Crystals that contain carbon: calculated formation energy, volume per atom and net spin moment per atom outside the frozen 4f shells

Below are the formation energy, volume per atom and net spin moment per atom outside the frozen 4f shells for 10 crystals that contain carbon. All values come from PBE calculations that I ran in VASP 6.6.1.

```
crystal              formation energy (eV/atom)  volume per atom (Å³)  net moment per atom, without frozen 4f (μB)
TmFe4C4 (P4_2/nmc)                         0.11                   8.9                                        0.000
TbCrC4 (Pbam)                              0.46                   9.5                                        0.110
ErCr3B3C (Cmcm)                            0.01                  10.0                                        0.000
Er2HfMn20C6 (Fm-3m)                        0.04                  10.5                                        0.512
PrCr4C4 (P4_2/n)                           0.02                  10.6                                        0.000
Pr2Fe3B4C2 (C2/c)                         -0.10                  10.9                                        0.247
Er2Mn11Co6C3 (R-3m)                       -0.04                  11.8                                        0.594
Pr2Mn9B2C4 (P6/mmm)                        0.01                  11.8                                        0.798
Tm2Fe17C3 (R-3m)                          -0.09                  12.0                                        1.548
Nd4Fe16B3C (P-6m2)                        -0.11                  13.3                                        1.249
```

The formation energy ranges from -0.11 eV/atom for Nd4Fe16B3C to 0.46 eV/atom for TbCrC4. Sorting the table by volume per atom puts most crystals in roughly the reverse order by formation energy, so a larger volume per atom usually means a lower formation energy.

I find that PrCr4C4 and ErCr3B3C break the tendency. PrCr4C4 has the larger volume per atom (10.6 Å³ to 10.0 Å³), while its formation energy, 0.02 eV/atom, is higher than that of ErCr3B3C, 0.01 eV/atom. Mean formation energy: 0.16 eV/atom for the 3 crystals that contain chromium, -0.03 eV/atom for the others.